Listed below are 13 point defects in crystals that contain selenium with their maximum shift of a host atom, defect formation energy and outward shift of the neighbours. All values were computed with PBE+D3(BJ) using VASP.

```
crystal,crystal structure,defect,max. shift of a host atom (Å),defect formation energy (eV),mean outward shift of neighbours (Å)
Ti2Sn2SeS7,P3m1,"Ti vacancy (next to 6 S), cell of 35 atoms",0.76,5.351,-0.19
Sb4Te5Se,C2/m,"Te vacancy (site 1 of 3), cell of 29 atoms",0.36,1.465,-0.17
NbW3Se8,Pmm2,"Se vacancy (site 4 of 4), cell of 23 atoms",0.15,2.720,-0.11
W3MoSe8,P-6m2,"Se vacancy (site 4 of 4), cell of 35 atoms",0.09,3.162,-0.08
Mo4TeSe7,Pm,"Mo vacancy (site 2 of 4), cell of 23 atoms",0.37,4.641,-0.08
Zr2HfSe6,P-3m1,"Hf vacancy, cell of 35 atoms",0.08,6.990,-0.05
Pt3TeSe5,P3m1,"Se-on-Te antisite, cell of 36 atoms",0.10,-0.079,-0.04
PtSeS,P2_1/m,"Se vacancy, cell of 23 atoms",0.06,2.174,-0.02
TaPt3Se7S,P3m1,"Pt vacancy (site 3 of 3), cell of 35 atoms",0.14,3.022,-0.01
TaW3Se8,Pmm2,"W vacancy (site 3 of 3), cell of 23 atoms",0.12,3.563,0.02
TaWSe2S2,P3m1,"Ta vacancy, cell of 23 atoms",0.14,4.395,0.03
ZrHfSe3S,P3m1,"Se vacancy (site 1 of 3), cell of 23 atoms",0.05,3.799,0.05
InSbTe2Se,R3m,"Te-on-Se antisite (3-fold site), cell of 30 atoms",0.08,0.168,0.07
```

A larger outward shift of the neighbours generally goes with a smaller maximum shift of a host atom. Compare the Ta vacancy in TaWSe2S2 and the Hf vacancy in Zr2HfSe6. The outward shift of the neighbours is larger for the Ta vacancy in TaWSe2S2 (0.03 Å) than for the Hf vacancy in Zr2HfSe6 (-0.05 Å), while the maximum shift of a host atom is larger for the Ta vacancy in TaWSe2S2 (0.14 Å) than for the Hf vacancy in Zr2HfSe6 (0.08 Å).

A further exception is the Pt vacancy in TaPt3Se7S, which has a larger outward shift of the neighbours than the Se vacancy in W3MoSe8 (-0.01 Å against -0.08 Å), yet its maximum shift of a host atom is larger: 0.14 Å against 0.09 Å. The outward shift of the neighbours ranges from -0.19 Å for the Ti vacancy in Ti2Sn2SeS7 to 0.07 Å for the Te-on-Se antisite in InSbTe2Se.